Calculations with PBE+U in VASP gave the formation energy and net spin moment per atom of 16 crystals that contain manganese, which are listed in the table.

\begin{tabular}{lrr}
\hline
crystal & formation energy (eV/atom) & net moment per atom (μB) \\
\hline
RbMnAlF6 (Imma) & -3.448 & 0.00 \\
YNbMnO6 (P312) & -2.945 & 0.33 \\
LiMn2F7 (C2/c) & -2.868 & 0.80 \\
K3MnF5 (P4/mbm) & -2.857 & 0.56 \\
MnGaTl2F7 (Imma) & -2.662 & 0.00 \\
MnCoF4 (P-4m2) & -2.603 & 0.00 \\
V2MnO6 (C2/c) & -2.333 & 0.56 \\
TiMnCuO4 (Imma) & -2.303 & 0.00 \\
MnNiHg2F10 (P2\_1/c) & -2.111 & 0.36 \\
Mn3Ge2O8 (P2\_1/c) & -2.037 & 1.00 \\
MnSeO3F (P2\_1/c) & -1.809 & 0.67 \\
RbK5Mn2O7 (Pc) & -1.755 & 0.40 \\
Na13LiMn2O9 (P3) & -1.586 & 0.40 \\
Rb2MnO2 (Pbcn) & -1.571 & 0.00 \\
Na2Mn3PdO6 (P-1) & -1.540 & 0.75 \\
Rb3MnNiO4 (Cmcm) & -1.536 & 0.44 \\
\hline
\end{tabular}

The formation energy and the net spin moment per atom showed no evident connection across these crystals. V2MnO6 and TiMnCuO4 had nearly the same formation energy (-2.333 eV/atom and -2.303 eV/atom) but clearly different net spin moments per atom (0.56 μB and 0.00 μB). These calculations did not show whether all of these crystals can be made, and some exist only on paper.